The table covers 11 crystals of space group P3m1. Its columns give the elastic constant C12, Young's modulus and density, computed with PBEsol in VASP 6.6.1.

| crystal | C12 (GPa) | Young's modulus (GPa) | density (g/cm³) |
|---|---|---|---|
| MgSiN2 | 111 | 211 | 3.1 |
| Be3CdSeS3 | 48 | 103 | 3.8 |
| MgZn2CdS4 | 54 | 62 | 3.8 |
| MgCdSnS3 | 49 | 87 | 4.8 |
| MgZn2BeTe4 | 34 | 54 | 5.0 |
| MgZn5Te6 | 35 | 55 | 5.4 |
| GaInSbAs | 38 | 70 | 5.6 |
| In3SbAs2 | 35 | 61 | 5.6 |
| AlTlAsP | 45 | 76 | 5.6 |
| InBAsN | 70 | 165 | 6.0 |
| Rb2Au6P2IBr | 16 | 20 | 7.6 |

On the whole, a crystal with a higher Young's modulus also has a higher elastic constant C12. This is a tendency, not a law. Compare Be3CdSeS3 and MgZn2CdS4. Be3CdSeS3 has the higher Young's modulus, 103 GPa against 62 GPa. But its elastic constant C12, 48 GPa, is lower than the 54 GPa of MgZn2CdS4.